What follows is a table of density, minimum direct gap and volume per atom for 9 crystals of space group Cm that contain sulfur, computed with PBE+D3(BJ) in VASP.

| crystal | density (g/cm³) | minimum direct gap (eV) | volume per atom (Å³) |
|---|---|---|---|
| Sb6Te6Se2S | 6.376 | 0.31 | 29.27 |
| BiSb3Te3S3 | 6.305 | 0.40 | 27.74 |
| WMoTe3S | 8.503 | 0.96 | 22.61 |
| Zr2HfSnS8 | 4.615 | 0.81 | 22.07 |
| PtSn2SeS5 | 5.777 | 1.15 | 21.45 |
| AlInS3 | 3.818 | 1.93 | 20.70 |
| W4Se7S | 9.336 | 1.20 | 19.57 |
| WMo2Se2S4 | 6.746 | 1.37 | 18.10 |
| WMo3Se2S6 | 6.345 | 1.36 | 17.93 |

By and large, the minimum direct gap is smaller for crystals whose volume per atom is larger. Against the tendency, AlInS3 and WMo3Se2S6 stand the other way round in minimum direct gap: AlInS3 has the larger volume per atom (20.70 Å³ vs. 17.93 Å³), but a minimum direct gap of 1.93 eV, which is larger than 1.36 eV. If you take the 3 crystals that contain tellurium, their minimum direct gap averages 0.56 eV, while the rest come to 1.30 eV. The largest minimum direct gap in the table belongs to AlInS3 at 1.93 eV, and the smallest to Sb6Te6Se2S at 0.31 eV.